The table below lists the volume per atom, density and formation energy of 7 crystals of space group P-6m2, calculated with PET-MAD-S 1.6+D3(BJ) in UPET. The column for the mean atomic mass is taken from the formula rather than from the calculations.

| crystal | volume per atom (Å³) | mean atomic mass (u) | density (g/cm³) | formation energy (eV/atom) |
|---|---|---|---|---|
| Mo2SeS3 | 18.5 | 61.18 | 5.501 | -0.99 |
| In2SeS | 27.7 | 85.17 | 5.112 | -0.71 |
| Al2SeS | 23.4 | 41.25 | 2.926 | -0.93 |
| W2TeSe3 | 21.8 | 122.03 | 9.274 | -0.47 |
| Ga2SeS | 22.8 | 62.62 | 4.558 | -0.76 |
| Na6BiSb | 28.9 | 58.59 | 3.366 | -0.56 |
| BeIn2P2S | 22.4 | 55.44 | 4.109 | -0.16 |

Looking at the formation energy, Mo2SeS3 is at the low end of the table with -0.99 eV/atom and BeIn2P2S at the high end with -0.16 eV/atom. No clear link between the formation energy and the mean atomic mass shows up in these results.